**Maximum atomic spin moment and volume per atom for a set of crystals that contain lutetium**

The table lists maximum atomic spin moment and volume per atom for 11 crystals that contain lutetium. All values were calculated with PBE in VASP.

```json
[
  {"crystal": "Lu3Mn2C6", "structure": "P6_3/m", "max. spin moment of an atom (μB)": 1.62, "volume per atom (Å³)": 12.18},
  {"crystal": "LuTiCo11", "structure": "Imm2", "max. spin moment of an atom (μB)": 1.64, "volume per atom (Å³)": 12.29},
  {"crystal": "Lu2Co12As7", "structure": "P-6", "max. spin moment of an atom (μB)": 0.93, "volume per atom (Å³)": 13.26},
  {"crystal": "LuNi9Hg2", "structure": "P4/mbm", "max. spin moment of an atom (μB)": 0.41, "volume per atom (Å³)": 13.53},
  {"crystal": "LuNi5Sn", "structure": "Pnma", "max. spin moment of an atom (μB)": 0.00, "volume per atom (Å³)": 13.98},
  {"crystal": "LuMn6GaGe5", "structure": "P6mm", "max. spin moment of an atom (μB)": 2.07, "volume per atom (Å³)": 14.40},
  {"crystal": "Lu3Ga2Co6", "structure": "Im-3m", "max. spin moment of an atom (μB)": 0.91, "volume per atom (Å³)": 15.36},
  {"crystal": "Lu2Ga9Co3", "structure": "Cmcm", "max. spin moment of an atom (μB)": 0.00, "volume per atom (Å³)": 15.52},
  {"crystal": "Lu2Mn3Cr", "structure": "Cmcm", "max. spin moment of an atom (μB)": 2.12, "volume per atom (Å³)": 16.15},
  {"crystal": "LuCo4Sn2", "structure": "P4_2/mnm", "max. spin moment of an atom (μB)": 1.37, "volume per atom (Å³)": 16.25},
  {"crystal": "Lu5Ni2Bi", "structure": "I4/mcm", "max. spin moment of an atom (μB)": 0.00, "volume per atom (Å³)": 23.50}
]
```

A close match in volume per atom is found for Lu3Ga2Co6 and Lu2Ga9Co3, at 15.36 Å³ and 15.52 Å³. In maximum atomic spin moment they are clearly apart, at 0.91 μB and 0.00 μB. No consistent trend links the volume per atom to the maximum atomic spin moment across these crystals. A mean maximum atomic spin moment of 1.94 μB is found for the 3 crystals that contain manganese, against 0.66 μB for the rest.